The table lists elastic constant C44 and Young's modulus for 6 crystals with the rock-salt structure. All values were calculated at the vdW-DF2 level with SIESTA.

```
crystal  C44 (GPa)  Young's modulus (GPa)
CsCl           6.1                  27.69
RbCl           7.3                  30.56
KCl            7.5                  30.62
NaCl          14.9                  45.17
ScN          157.8                 331.78
AlN          289.9                 418.89
```

Every crystal holds the same rank in Young's modulus as in elastic constant C44. Of all entries, AlN has the highest elastic constant C44, 289.9 GPa. CsCl has the lowest one, 6.1 GPa.